For 11 films with (11-20) faces, we calculated the electron affinity, ionisation energy and minimum direct gap with PBE0@PBE in GPAW, and the results are listed in the table. The structures used here had already been relaxed with another method, r2SCAN.

\begin{tabular}{lrrrrr}
\hline
crystal & crystal structure & film & electron affinity (eV) & ionisation energy (eV) & minimum direct gap (eV) \\
\hline
Cs2O(11-20) & R-3m & 8.3 Å & 0.864 & 3.574 & 2.8 \\
NaSnP(11-20) & P6\_3mc & 9.8 Å & 3.166 & 4.390 & 1.3 \\
CaGaGeH(11-20) & P3m1 & 8.3 Å & 2.931 & 4.638 & 1.9 \\
Al2SbP(11-20) & R3m & 8.3 Å & 3.605 & 5.810 & 2.6 \\
In2AsP(11-20) & P3m1 & 8.4 Å & 3.457 & 5.931 & 2.5 \\
NaInSe2(11-20) & R-3m & 9.9 Å & 3.381 & 5.944 & 2.6 \\
CdTe(11-20) & wurtzite & 13.8 Å & 3.478 & 6.147 & 2.7 \\
Al2InP3(11-20) & P3m1 & 8.0 Å & 3.563 & 6.372 & 3.0 \\
MgBeSe2(11-20) & P3m1 & 9.7 Å & 2.174 & 6.798 & 4.6 \\
BaMgC2O6(11-20) & R-3m & 7.5 Å & 1.713 & 8.214 & 6.5 \\
NaNbO3(11-20) & R3c & 8.2 Å & 3.237 & 8.731 & 5.6 \\
\hline
\end{tabular}

The largest minimum direct gap in the table belongs to BaMgC2O6(11-20), at 6.5 eV, and the smallest to NaSnP(11-20), at 1.3 eV. In most cases, going to a crystal with a larger minimum direct gap also brings a higher ionisation energy.

The tendency does not hold everywhere. Take Cs2O(11-20) and In2AsP(11-20): Cs2O(11-20) has the larger minimum direct gap, 2.8 eV against 2.5 eV, but its ionisation energy of 3.574 eV is lower than the 5.931 eV of In2AsP(11-20). The mean minimum direct gap is 5.0 eV for the 3 crystals that contain oxygen and 2.6 eV for all the others.